# Table of maximum zone-centre phonon frequency without LO shift and volume per atom, crystals that contain caesium

Listed: maximum zone-centre phonon frequency without LO shift and volume per atom of 15 crystals that contain caesium. All values were calculated with MACE-MPA-0 in MACE 0.3.16.

| crystal | structure | max. phonon at Γ, no LO shift (cm⁻¹) | volume per atom (Å³) |
|---|---|---|---|
| CsBa2AsCl2 | P-6m2 | 154 | 39.3 |
| Cs5AuSb2 | R-3m | 162 | 46.3 |
| CsInS2 | I4/mcm | 308 | 32.1 |
| CsTiCuN2 | P-4m2 | 467 | 18.4 |
| Cs3CuGe4 | Pmmn | 238 | 36.5 |
| CsNa2Bi | Heusler | 108 | 35.4 |
| Cs2AlAuI6 | P4/mmm | 268 | 41.6 |
| CsAuC2N2 | R-3 | 2164 | 29.2 |
| Cs2Zn3SN2 | P6/mmm | 716 | 29.7 |
| CsSnI2Br | P4/mmm | 51 | 46.7 |
| Cs2InAuI6 | Pmn2_1 | 175 | 46.6 |
| CsTi2P2 | I4/mmm | 313 | 26.0 |
| Cs4HfSnI12 | R-3m | 163 | 48.8 |
| CsCaI2Cl | P4/mmm | 230 | 43.0 |
| Cs2SnI6 | Fm-3m | 148 | 48.2 |

A higher maximum zone-centre phonon frequency without LO shift tends to go with a smaller volume per atom, though not in every case. Against the tendency, the volume per atom of Cs2InAuI6 is larger than that of CsNa2Bi (46.6 Å³ against 35.4 Å³), although Cs2InAuI6 has the higher maximum zone-centre phonon frequency without LO shift (175 cm⁻¹ against 108 cm⁻¹). A mean maximum zone-centre phonon frequency without LO shift of 1116 cm⁻¹ is found for the 3 crystals that contain nitrogen, against 193 cm⁻¹ for the rest. The highest maximum zone-centre phonon frequency without LO shift in the table is found for CsAuC2N2 (2164 cm⁻¹), the lowest for CsSnI2Br (51 cm⁻¹).